### Volume per atom, refractive index and formation energy across crystals that contain gallium

I ran PBEsol calculations in the unnamed code on 9 crystals that contain gallium, and the table below collects their volume per atom, refractive index and formation energy. These calculations do not show whether every one of these crystals can be made, and some exist only on paper.

| crystal | structure | volume per atom (Å³) | long-wavelength refractive index | formation energy (eV/atom) |
|---|---|---|---|---|
| Al5Ga3N8 | Pm | 10.81 | 2.24 | -1.1356 |
| LaGaO3 | R-3c | 11.69 | 2.26 | -2.7695 |
| AlGaTeS2 | Cc | 25.04 | 2.54 | -0.7179 |
| AlGa3Te2S4 | Cm | 25.12 | 2.58 | -0.6457 |
| Ga6PN5 | P31m | 12.58 | 2.66 | -0.4531 |
| MgGa2TeSe3 | P1 | 26.60 | 2.74 | -0.6733 |
| Sc3Ga2InN6 | C2/m | 10.82 | 3.01 | -1.0024 |
| Al5GaAs3P3 | Cm | 21.57 | 3.05 | -0.4716 |
| YScGaN3 | P3m1 | 11.58 | 3.13 | -1.2720 |

I find no clear link between the refractive index and the formation energy for these crystals. YScGaN3 has the highest refractive index here (3.13), while Al5Ga3N8 has the lowest (2.24).